## Transverse speed of sound, shear modulus and formation energy across crystals that contain oxygen

Below are 12 crystals that contain oxygen. For each one, the table gives transverse speed of sound, shear modulus and formation energy. The values come from PBE calculations in VASP.

```
crystal,transverse speed of sound (km/s),shear modulus (GPa),formation energy (eV/atom)
NaCu3SO (R3m),1.10,5,-0.5209
CaSb2O6 (Fm-3m),4.53,107,-1.6218
TiSnO3 (Imma),3.55,73,-2.2208
ZrHfGe2O6 (P4/mmm),3.41,71,-2.1248
CaRuO3 (cubic perovskite),3.57,67,-1.6986
Ba2Hf2S3O3 (Fmmm),3.16,65,-2.5174
BaPbO3 (cubic perovskite),2.76,60,-1.6646
MnSnO4 (Cmmm),3.82,87,-1.6050
LuAl2BiO6 (R3),3.33,91,-2.6413
BaZrO3 (cubic perovskite),3.92,93,-3.2949
LaLuSO2 (P3m1),1.68,16,-2.7784
SiCO4 (F-43m),5.74,70,-1.6698
```

Crystals with a higher transverse speed of sound mostly have a higher shear modulus as well. The tendency does not hold for SiCO4 and LuAl2BiO6. The transverse speed of sound is 5.74 km/s for SiCO4 and 3.33 km/s for LuAl2BiO6. The shear modulus is 70 GPa for SiCO4 and 91 GPa for LuAl2BiO6, so lower for SiCO4. For the 3 crystals that contain sulfur, the mean transverse speed of sound comes to 1.98 km/s. For all other crystals, it comes to 3.85 km/s.